**Net spin moments per atom for crystals that contain copper**

For 15 crystals that contain copper, VASP calculations at the r2SCAN level give the net spin moments per atom shown below. Before these calculations, each structure was relaxed with PBEsol. Mean atomic mass comes from the formula, not from the calculations.

```
crystal       structure  net moment per atom (μB)  mean atomic mass (u)
Cr2CuAgO4          C2/m                       0.8                    42
CoCu5              P2/m                       0.3                    63
CoNi2Cu            P3m1                       0.8                    60
Mn2AlCu            Pmmm                       1.6                    50
Mn9Cu3CN2         P-3m1                       1.9                    48
CoNiCu3Pt          P3m1                       0.4                    84
CoCuPt             P3m1                       0.7                   106
TlCu2Se2O10        C2/m                       0.1                    43
Nd2CuS4          I4/mmm                       0.9                    69
CdCu2SnO4         P-3m1                       0.1                    53
CoNiCu             P3m1                       0.8                    60
TiCrCuSe4          Ima2                       0.4                    68
Co2NiCu            Imm2                       1.1                    60
Y2Fe2Ni6CuPt      P-6m2                       0.7                    75
LaCoCuGe2         I-4m2                       0.3                    81
```

In this table, mean atomic mass and net spin moment per atom show no clear relation. Mean net spin moment per atom: 0.3 μB for the 3 crystals that contain oxygen, 0.8 μB for the rest.